The formation energy and volume per atom of selected crystals that contain germanium, as calculated

What follows is a table of formation energy and volume per atom for 10 crystals that contain germanium, computed with VASP at the PBEsol level. The mean atomic mass is included for reference and comes from the formula, not from the calculations.

```
crystal        structure  mean atomic mass (u)  formation energy (eV/atom)  volume per atom (Å³)
LuNbSiGeO8         I-4m2                 41.38                      -2.715                11.254
CaGeSnO5            C2/c                 38.93                      -2.198                12.873
GeAsO3             Fm-3m                 39.11                      -0.828                11.530
Zr2SiGe3              Cm                 71.40                      -0.703                17.402
CoNiPd2Si2Ge2         Pm                 66.49                      -0.462                13.765
Ti2W2SiGe           P4mm                 94.02                      -0.396                15.634
NiIrSiGe            P4mm                 87.91                      -0.394                13.223
Si4GeC5             Imm2                 24.50                      -0.142                10.645
CuGeSbSe             R3m                 84.23                      -0.073                23.985
Si4Ge3Sn            P3m1                 56.12                       0.071                22.550
```

The volumes per atom and mean atomic masses in the table broadly rise together, so that a crystal with a larger volume per atom usually also has a higher mean atomic mass. An example that runs the other way is Si4Ge3Sn, whose volume per atom of 22.550 Å³ is larger than the 13.223 Å³ of NiIrSiGe, while its mean atomic mass, 56.12 u, is lower than the 87.91 u found for NiIrSiGe. For the 3 crystals that contain oxygen, the mean volume per atom comes to 11.886 Å³, against 16.743 Å³ for the other entries. Among the crystals listed, the largest volume per atom belongs to CuGeSbSe (23.985 Å³) and the smallest volume per atom to Si4GeC5 (10.645 Å³).

The calculations say nothing about whether each of these crystals can be made, and a number of them exist only on paper.